The following 12 crystals of two elements were calculated with r2SCAN+SOC in the unnamed code. The table gives their mean nearest-neighbour distance, density and Fermi velocity. The column for mean atomic mass is derived from the formula of each crystal and involves no calculation.

| crystal | structure | mean nearest-neighbour distance (Å) | mean atomic mass (u) | density (g/cm³) | mean Fermi velocity (×10⁵ m/s) |
|---|---|---|---|---|---|
| HfTa | Cmmm | 2.9361 | 179.72 | 15.09 | 4.0 |
| Hf2N | CdI2 type | 2.2566 | 123.66 | 13.28 | 3.3 |
| Nb2W | I4/mmm | 2.7901 | 123.22 | 11.89 | 5.3 |
| TiPd3 | Cu3Au type | 2.7528 | 91.78 | 10.33 | 2.6 |
| CoTe | NiAs type | 2.5995 | 93.27 | 8.98 | 3.6 |
| ScBi | rock salt | 3.0002 | 126.97 | 7.81 | 6.2 |
| ZrN | rock salt | 2.2931 | 52.62 | 7.25 | 10.4 |
| ScCu3 | I4/mmm | 2.6745 | 58.90 | 7.05 | 5.4 |
| NaBi | P4/mmm | 3.4207 | 115.98 | 6.71 | 9.6 |
| ZrC2 | P6/mmm | 2.0667 | 38.42 | 6.49 | 8.6 |
| YGa2 | P6/mmm | 2.6649 | 76.12 | 6.07 | 6.9 |
| TiN | rock salt | 2.1163 | 30.94 | 5.42 | 7.3 |

Ranked by density, the crystals largely fall in the reverse order in Fermi velocity, but the match is not exact. The tendency does not hold for ZrN and YGa2. Although ZrN has a higher density (7.25 g/cm³ against 6.07 g/cm³), its Fermi velocity is higher (10.4 ×10⁵ m/s against 6.9 ×10⁵ m/s). The Fermi velocity ranges from 2.6 ×10⁵ m/s for TiPd3 to 10.4 ×10⁵ m/s for ZrN.